## A survey of crystals that contain nitrogen by calculated minimum direct gaps

Calculations with LAK in VASP supply the minimum direct gaps of the 10 crystals that contain nitrogen gathered in the following table. Before these calculations, the structures were relaxed with another method, PBE. As for the mean atomic mass, it follows from the formula and involves no calculation.

```
crystal,structure,mean atomic mass (u),minimum direct gap (eV)
Ga4PN3,P-43m,44.0,0.4
AlGa5P2N4,Cm,41.1,0.6
ScGa2In3N6,P3m1,51.1,1.1
ScN,rock salt,29.5,1.5
InAlN2,Cm,42.5,1.9
Sc3GaN4,P-6m2,32.6,1.9
YAl2BN4,Pm,26.2,2.8
ScAl5N6,R32,22.0,3.8
AlBN2,Cm,16.5,4.3
Si2GeN4,P2_1/m,26.4,4.5
```

Crystals with a higher mean atomic mass mostly have a smaller minimum direct gap. An exception appears with Si2GeN4 and ScAl5N6. Although Si2GeN4 has the higher mean atomic mass (26.4 u against 22.0 u), its minimum direct gap of 4.5 eV is larger than the 3.8 eV of ScAl5N6. The minimum direct gap ranges from 0.4 eV for Ga4PN3 to 4.5 eV for Si2GeN4. Although YAl2BN4 and Si2GeN4 are almost alike in mean atomic mass, at 26.2 u and 26.4 u, their minimum direct gaps of 2.8 eV and 4.5 eV are clearly apart.